## Results for point defects in crystals that contain germanium: maximum shift of a host atom and defect formation energy

This table collects maximum shift of a host atom and defect formation energy for 12 point defects in crystals that contain germanium, all obtained from PET-OMat-S calculations in UPET.

| crystal | crystal structure | defect | max. shift of a host atom (Å) | defect formation energy (eV) |
|---|---|---|---|---|
| Zn2GeSnN4 | Pc | Zn vacancy (site 2 of 2), cell of 31 atoms | 0.190 | 4.8 |
| Si6Ge3Sn | R3m | Si vacancy (site 6 of 6), cell of 29 atoms | 2.012 | 2.8 |
| GeBi2Te4 | – | Ge-on-Bi antisite (site 1 of 2), sheet, cell of 28 atoms | 0.302 | 0.1 |
| Ca2Ge | antifluorite | Ca interstitial, cell of 49 atoms | 0.174 | 1.3 |
| Ta2W2Si7Ge | Cm | N interstitial, cell of 37 atoms | 0.157 | 1.6 |
| Ge | P6_3/mmc | Ge interstitial, cell of 49 atoms | 0.095 | 2.4 |
| Si6Ge5C | P3m1 | Si vacancy (site 6 of 6), cell of 35 atoms | 0.316 | 2.9 |
| Si4GeC | P3m1 | Si-on-C antisite, cell of 24 atoms | 0.330 | -1.5 |
| Si7Ge4Sn | Cm | Si vacancy (site 3 of 7), cell of 23 atoms | 0.798 | 2.2 |
| SiGe2Sn | R3m | Ge-on-Si antisite (site 2 of 2), cell of 32 atoms | 0.046 | -0.2 |
| Si5Ge3C2 | R3m | H interstitial, cell of 31 atoms | 0.764 | 0.0 |
| Cd2GeSnO6 | R3 | Cd vacancy (site 2 of 2), cell of 39 atoms | 0.147 | 4.8 |

The maximum shift of a host atom does not follow the defect formation energy in any clear way here. The Si vacancy in Si6Ge3Sn has the largest maximum shift of a host atom in the table, 2.012 Å, and the Ge-on-Si antisite in SiGe2Sn the smallest, 0.046 Å.

All defects are neutral, and defect energies refer to atoms exchanged with the pure elements.